Computed Young's modulus, elastic constant C11, formation energy and mean nearest-neighbour distance of crystals of space group R3

In the following table you will find 9 crystals of space group R3 together with their Young's modulus, elastic constant C11, formation energy and mean nearest-neighbour distance. All of these numbers were calculated with MACE-MPA-0 in MACE.

| crystal | Young's modulus (GPa) | C11 (GPa) | formation energy (eV/atom) | mean nearest-neighbour distance (Å) |
|---|---|---|---|---|
| In4Ni3Pt | 73.47 | 142.2 | -0.15 | 2.6559 |
| ScAlGaInS6 | 75.26 | 131.1 | -0.94 | 2.4616 |
| Al3GaS6 | 103.78 | 159.6 | -0.87 | 2.3936 |
| Fe3MoGe4 | 160.25 | 188.8 | -0.07 | 2.3846 |
| Nb3CoAgMo3 | 174.35 | 273.0 | 0.14 | 2.5322 |
| Al4Pt3Rh | 212.47 | 293.8 | -1.05 | 2.5707 |
| TiAl2GaO6 | 237.94 | 357.2 | -2.78 | 1.9128 |
| Fe4Si3Ge | 286.59 | 331.3 | -0.39 | 2.2893 |
| Co3RhSi4 | 302.01 | 386.2 | -0.65 | 2.3367 |

On the whole, the elastic constant C11 is higher where the Young's modulus is higher, though not in every case. The tendency does not hold for ScAlGaInS6 and In4Ni3Pt. The Young's modulus of ScAlGaInS6 is 75.26 GPa and that of In4Ni3Pt is 73.47 GPa, but the elastic constant C11 of ScAlGaInS6, 131.1 GPa, is lower than the 142.2 GPa of In4Ni3Pt.